Data set of crystals that contain niobium with longitudinal speeds of sound

Listed below are the longitudinal speeds of sound of 12 crystals that contain niobium, as calculated with PET-OMat-S in UPET 0.3.1. Mean atomic masses are derived from the formulas and do not come from the calculations.

```json
[
  {"crystal": "Ti2NbRu3 (P4/mmm)", "longitudinal speed of sound (km/s)": 6.09, "mean atomic mass (u)": 81.97},
  {"crystal": "TaNb4C5 (P-6m2)", "longitudinal speed of sound (km/s)": 6.65, "mean atomic mass (u)": 61.26},
  {"crystal": "Ta3Nb (Fm-3m)", "longitudinal speed of sound (km/s)": 3.86, "mean atomic mass (u)": 158.94},
  {"crystal": "NbPtIrMo5 (Pmm2)", "longitudinal speed of sound (km/s)": 5.24, "mean atomic mass (u)": 119.99},
  {"crystal": "NbAlRhRu (P4mm)", "longitudinal speed of sound (km/s)": 5.78, "mean atomic mass (u)": 80.97},
  {"crystal": "NbCrMo (Imma)", "longitudinal speed of sound (km/s)": 5.71, "mean atomic mass (u)": 80.28},
  {"crystal": "HfTiNb2Si4 (Pm)", "longitudinal speed of sound (km/s)": 6.66, "mean atomic mass (u)": 65.56},
  {"crystal": "TaNbC2 (P-6m2)", "longitudinal speed of sound (km/s)": 6.24, "mean atomic mass (u)": 74.47},
  {"crystal": "TaNb2W3 (C2/m)", "longitudinal speed of sound (km/s)": 4.62, "mean atomic mass (u)": 153.05},
  {"crystal": "TiNb5Co8Ag2 (P2/m)", "longitudinal speed of sound (km/s)": 5.25, "mean atomic mass (u)": 74.98},
  {"crystal": "Nb3AlCuMo3 (Pmm2)", "longitudinal speed of sound (km/s)": 5.47, "mean atomic mass (u)": 82.14},
  {"crystal": "ZrNbZn2 (Amm2)", "longitudinal speed of sound (km/s)": 4.66, "mean atomic mass (u)": 78.72}
]
```

Of all entries, HfTiNb2Si4 has the highest longitudinal speed of sound (6.66 km/s) and Ta3Nb the lowest (3.86 km/s). On the whole, mean atomic mass and longitudinal speed of sound move in opposite directions: where the mean atomic mass is higher, the longitudinal speed of sound tends to be lower. For Ti2NbRu3 and TiNb5Co8Ag2 the tendency is reversed: mean atomic mass 81.97 u against 74.98 u, longitudinal speed of sound 6.09 km/s against 5.25 km/s, so Ti2NbRu3 has the higher mean atomic mass but the higher longitudinal speed of sound.